Calculated maximum gap near the Fermi level and maximum atomic spin moment of point defects in crystals that contain oxygen

Calculations with PBEsol in Quantum ESPRESSO give the maximum gap near the Fermi level and maximum atomic spin moment of the 12 point defects in crystals that contain oxygen listed in the table below.

| crystal | crystal structure | defect | max. gap near the Fermi level (eV) | max. spin moment of an atom (μB) |
|---|---|---|---|---|
| BaGaBH2O3 | P6_3/m | 16.7% Ge | 2.28 | 0.1 |
| SrTiO3 | R3m | 14.3% V | 1.46 | 0.5 |
| MgZnO2 | Pmn2_1 | 12.5% N, +1% biaxial strain in the (001) plane | 1.10 | 0.5 |
| HfO2 | P2_1/c | 12.5% Cu | 3.61 | 0.4 |
| K2HgO2 | I4/mmm | Sb-doped, cell of 25 atoms | 1.16 | 0.1 |
| CO2 | P4_12_12 | 25% B | 6.56 | 0.1 |
| Zn2AlGa3O8 | R-3m | Zn-on-Ga antisite, cell of 28 atoms | 2.37 | 0.1 |
| GaInO3 | R32 | 25% Zn | 1.69 | 0.1 |
| AlGaO3 | Cm | 8.33% N | 2.15 | 0.6 |
| La2Si3N4O3 | P-42_1m | 8.33% B | 2.47 | 0.1 |
| YSc3O6 | R3 | Y vacancy, cell of 39 atoms | 4.05 | 0.5 |
| MgZnW2O8 | P2 | W vacancy (site 2 of 2), cell of 23 atoms | 2.26 | 1.0 |

Of all the crystals in the table, CO2 with 25% B has the largest maximum gap near the Fermi level, 6.56 eV, and MgZnO2 with 12.5% N the smallest, 1.10 eV. Between the maximum gap near the Fermi level and the maximum atomic spin moment no clear relation can be seen in this table. For BaGaBH2O3 with 16.7% Ge the maximum gap near the Fermi level is 2.28 eV, for the W vacancy in MgZnW2O8 it is 2.26 eV, hardly different. The maximum atomic spin moment of the two, 0.1 μB and 1.0 μB, differs clearly.